### Crystals that contain germanium: volume per atom and effective hole mass

The table lists volume per atom and effective hole mass for 6 crystals that contain germanium. All values were calculated with PBEsol in GPAW.

\begin{tabular}{lrr}
\hline
crystal & volume per atom (Å³) & hole mass (mₑ) \\
\hline
Cd2SiGeO6 (P2\_1/c) & 9.8 & 1.541 \\
Si9Ge2PbC12 (P3m1) & 11.2 & 0.802 \\
MgGeN2 (I-42d) & 11.9 & 0.529 \\
Zr3HfPt4Ge4 (P-43m) & 19.1 & 0.386 \\
Si10Ge5Sn (P1) & 21.7 & 0.155 \\
CsGeBr3 (cubic perovskite) & 32.6 & 0.031 \\
\hline
\end{tabular}

CsGeBr3 has the largest volume per atom in the table, 32.6 Å³. The smallest volume per atom belongs to Cd2SiGeO6, with 9.8 Å³. The effective hole mass and the volume per atom rank the crystals in exactly opposite order.